## Crystals of space group Imm2: calculated effective electron mass, minimum direct gap and effective hole mass

In a series of VASP calculations with AM05, the effective electron mass, minimum direct gap and effective hole mass were determined for 7 crystals of space group Imm2, and the table summarizes the outcome. The structures used here were not relaxed in the present calculations but had previously been relaxed with PBE. No calculation was needed for the mean atomic mass, which is obtained directly from the chemical formula.

```json
[
  {"crystal": "YScAl2O6", "electron mass (mₑ)": 1.5, "minimum direct gap (eV)": 3.795, "hole mass (mₑ)": 1.2, "mean atomic mass (u)": 28},
  {"crystal": "BaCaTi2O6", "electron mass (mₑ)": 0.9, "minimum direct gap (eV)": 2.415, "hole mass (mₑ)": 1.4, "mean atomic mass (u)": 37},
  {"crystal": "LuYAl2O6", "electron mass (mₑ)": 0.8, "minimum direct gap (eV)": 4.455, "hole mass (mₑ)": 1.0, "mean atomic mass (u)": 41},
  {"crystal": "Al4GaAs5", "electron mass (mₑ)": 0.1, "minimum direct gap (eV)": 1.355, "hole mass (mₑ)": 0.2, "mean atomic mass (u)": 55},
  {"crystal": "AlIn4P5", "electron mass (mₑ)": 0.1, "minimum direct gap (eV)": 0.859, "hole mass (mₑ)": 0.2, "mean atomic mass (u)": 64},
  {"crystal": "ScPb2SbO6", "electron mass (mₑ)": 0.4, "minimum direct gap (eV)": 2.922, "hole mass (mₑ)": 0.7, "mean atomic mass (u)": 68},
  {"crystal": "Pb3SeS2", "electron mass (mₑ)": 0.2, "minimum direct gap (eV)": 0.457, "hole mass (mₑ)": 0.2, "mean atomic mass (u)": 127}
]
```

- Averaged over the 4 crystals that contain oxygen, the effective electron mass comes to 0.9 mₑ, compared with 0.1 mₑ for the others.
- On the whole, the effective hole mass is larger where the effective electron mass is larger, even if not every pair of crystals follows this pattern.
- Not all crystals follow the trend, as YScAl2O6 and BaCaTi2O6 show. The effective electron mass is larger for YScAl2O6 (1.5 mₑ versus 0.9 mₑ), but the effective hole mass of YScAl2O6, 1.2 mₑ, is smaller than that of BaCaTi2O6, 1.4 mₑ.